# Density of states near the Fermi level and distance to the site's neighbours of point defects in crystals that contain nitrogen

The following table collects the density of states near the Fermi level and distance to the site's neighbours for 13 point defects in crystals that contain nitrogen. Every entry comes from a calculation with r2SCAN+rVV10 in the unnamed code.

| crystal | crystal structure | defect | DOS within 0.4 eV of the Fermi level (states/eV per atom) | mean distance to neighbours (Å) |
|---|---|---|---|---|
| Al4B4AsN7 | Pm | 14.3% C | 0.03 | 1.51 |
| Sc4InN3 | P6_3/mmc | V-doped, cell of 48 atoms | 0.27 | 2.04 |
| Al2Ga4PN5 | P3m1 | Sn-doped, cell of 48 atoms | 0.06 | 2.10 |
| TiN | rock salt | Li-doped, cell of 32 atoms | 0.39 | 2.12 |
| MoN | WC type | W-doped, cell of 36 atoms | 0.54 | 2.15 |
| TaWN2 | Pmm2 | 4.17% C | 0.35 | 2.19 |
| Zr2Ti3N5 | R-3m | 20% O | 0.44 | 2.22 |
| Ti2AlN | P6_3/mmc | P-doped, cell of 32 atoms | 0.43 | 2.25 |
| ZrN | rock salt | C-doped, cell of 32 atoms | 0.31 | 2.28 |
| TaNb3PN3 | Pm | O-doped, cell of 32 atoms | 0.13 | 2.35 |
| Y4HfN5 | I4/m | B-doped, cell of 30 atoms | 0.11 | 2.42 |
| Ti7C3N4 | R3m | 25% S | 0.35 | 2.51 |
| Ti2GaN | P6_3/mmc | Al-doped, cell of 32 atoms | 0.41 | 2.88 |

There is no obvious tendency linking distance to the site's neighbours and density of states near the Fermi level among these crystals.